### Films that contain silicon: density of states near the Fermi level and work function

The table below lists the density of states near the Fermi level and work function of 9 films that contain silicon, calculated with PBE in CP2K 2026.2. The structures used here had been relaxed beforehand with PBEsol.

| crystal | crystal structure | film | DOS within 0.2 eV of the Fermi level (states/eV per atom) | work function (eV) |
|---|---|---|---|---|
| Si3GeC2(100) | I-4m2 | 6.5 Å | 0.20 | 4.63 |
| HfTiSi4(001) | P2/c | 6.3 Å | 0.43 | 4.34 |
| CoSi2(111) | fluorite | 18.4 Å | 0.48 | 5.13 |
| WSiGe(100) | – | 8 Å, Ge at the surface | 0.55 | 4.86 |
| TiSi2(100) | Fddd | 7.1 Å | 0.62 | 3.94 |
| NbSi2(0001) | P6_422 | 11.0 Å | 0.75 | 4.23 |
| ScCo2Si2(100) | I4/mmm | 5.6 Å | 0.75 | 4.46 |
| Ti2Co3Si4(111) | – | 9 Å, Ti at the surface | 0.81 | 2.57 |
| BaSi(001) | Cmcm | 4.1 Å | 1.13 | 2.20 |

- At the top of the range for density of states near the Fermi level was BaSi(001) with 1.13 states/eV per atom. At the bottom was Si3GeC2(100) with 0.20 states/eV per atom.
- As a tendency, a larger work function went with a lower density of states near the Fermi level in this table.
- Comparing CoSi2(111) with Si3GeC2(100) gave an exception. CoSi2(111) had a larger work function, 5.13 eV against 4.63 eV, and still a density of states near the Fermi level that was higher, 0.48 states/eV per atom against 0.20 states/eV per atom.
- Likewise, WSiGe(100) had a larger work function than HfTiSi4(001), 4.86 eV as opposed to 4.34 eV, while the density of states near the Fermi level of WSiGe(100) was higher than that of HfTiSi4(001), 0.55 states/eV per atom as opposed to 0.43 states/eV per atom.